The volume per atom and effective electron mass given here for 14 crystals that contain bromine come from PBEsol calculations in GPAW 26.7.0.

```
crystal                     volume per atom (Å³)  electron mass (mₑ)
MgSn2Br6 (P-31m)                           30.62               0.333
ZnCd2Br4F2 (P4/mmm)                        27.01               0.256
RbCdBr3 (cubic perovskite)                 32.38               0.150
Rb2Sn2BrCl5 (Cmmm)                         33.94               0.193
CsSrBr3 (Cm)                               41.48               0.358
RbAlPBr (Cc)                               31.15               0.288
KNaBr2 (P-3m1)                             30.31               0.340
Cs2NaBiBr6 (Fm-3m)                         36.77               0.410
Cs2Ba2BrCl5 (Cmmm)                         42.88               0.453
CsMgBr3 (P6_3/mmc)                         31.97               0.294
Cs2NaBr3 (P-3m1)                           38.88               0.350
Cs3SnPb2Br9 (P-3m1)                        39.65               0.158
Ca6P3Br2Cl (P31m)                          28.86               0.756
CsAg2BrCl2 (Cmcm)                          30.40               0.383
```

- Of these crystals, Cs2Ba2BrCl5 has the largest volume per atom, at 42.88 Å³, and ZnCd2Br4F2 the smallest volume per atom, at 27.01 Å³.
- The volume per atom and the effective electron mass show no clear relation in this table.
- Mean volume per atom: 37.43 Å³ for the 7 crystals that contain caesium, 30.61 Å³ for the rest.